Worked example: mean nearest-neighbour distance, work function and surface energy of films with (100) faces that contain tin

The table below lists the mean nearest-neighbour distance, work function and surface energy of 11 films with (100) faces that contain tin, all calculated with PBEsol in the unnamed plane-wave code.

| crystal | crystal structure | film | mean nearest-neighbour distance (Å) | work function (eV) | surface energy (J/m²) |
|---|---|---|---|---|---|
| Na3Sn(100) | I4/mmm | 4.8 Å | 3.16 | 2.7 | 0.277 |
| CuAuSn8(100) | C222 | 6.4 Å | 2.63 | 4.1 | 0.527 |
| ThCo2Sn2(100) | P4/nmm | 6.6 Å | 2.55 | 4.2 | 1.475 |
| GeSn(100) | C2/m | 10.7 Å | 2.71 | 4.3 | 0.557 |
| RuSn2(100) | I4/mcm | 9.5 Å | 2.67 | 4.3 | 1.309 |
| NiAg2Sn(100) | Pmn2_1 | 4.6 Å | 2.64 | 4.4 | 0.922 |
| CuAu5Sn6(100) | C2/m | 6.6 Å | 2.72 | 4.6 | 0.770 |
| Ni3Sn2(100) | Pnma | 14.1 Å | 2.51 | 4.6 | 1.606 |
| Cu2AgSn(100) | Pmn2_1 | 6.7 Å | 2.67 | 4.6 | 0.972 |
| Si2GeSnC2(100) | Imm2 | 6.2 Å | 1.99 | 4.7 | 1.685 |
| Ni3Sn(100) | Pmmn | 8.4 Å | 2.52 | 4.9 | 1.684 |

The surface energy ranges from 0.277 J/m² for Na3Sn(100) up to 1.685 J/m² for Si2GeSnC2(100). As a rule, though not without exceptions, a larger mean nearest-neighbour distance goes together with a lower surface energy in this table. RuSn2(100) and CuAuSn8(100) go against this tendency. RuSn2(100) has the larger mean nearest-neighbour distance (2.67 Å against 2.63 Å), yet its surface energy is higher: 1.309 J/m² against 0.527 J/m². Taking the 3 crystals that contain nickel as one group, we find a mean surface energy of 1.404 J/m², and for all other crystals 0.947 J/m².